### Calculated elastic constant C11, formation energy and Poisson's ratio of crystals of space group P3m1

Listed below are elastic constant C11, formation energy and Poisson's ratio of 10 crystals of space group P3m1. Every value was calculated with PET-MAD-S 1.6 using UPET.

```
crystal      C11 (GPa)  formation energy (eV/atom)  Poisson's ratio
Ga3In2AuSb6       77.2                       -0.14            0.327
Hg2TeS            60.3                       -0.18            0.359
Al2CuAu          127.4                       -0.07            0.352
ZrWC             383.0                       -0.42            0.373
Al2BiAs           93.5                       -0.22            0.270
AlIn2Sb2P         80.7                       -0.22            0.303
RuWC2            296.3                        0.47            0.469
K2Mg2SbP          60.0                       -0.53            0.274
Zn5HgTe5S         76.3                       -0.54            0.301
Al6PN5           274.9                       -1.34            0.265
```

Looking at the formation energy alone, the range runs from -1.34 eV/atom for Al6PN5 to 0.47 eV/atom for RuWC2. The formation energy and the Poisson's ratio tend to rise together: a crystal whose formation energy is higher usually has a higher Poisson's ratio. Against the trend, the Poisson's ratio of Ga3In2AuSb6 (0.327) is lower than that of ZrWC (0.373), even though the formation energy of Ga3In2AuSb6 is higher, -0.14 eV/atom against -0.42 eV/atom. In Al2BiAs versus Zn5HgTe5S the tendency breaks down too. Although Al2BiAs has the higher formation energy, at -0.22 eV/atom against -0.54 eV/atom, the Poisson's ratio of Al2BiAs (0.270) is lower than that of Zn5HgTe5S (0.301). The 3 crystals that contain phosphorus have a mean formation energy of -0.70 eV/atom, the others one of -0.16 eV/atom.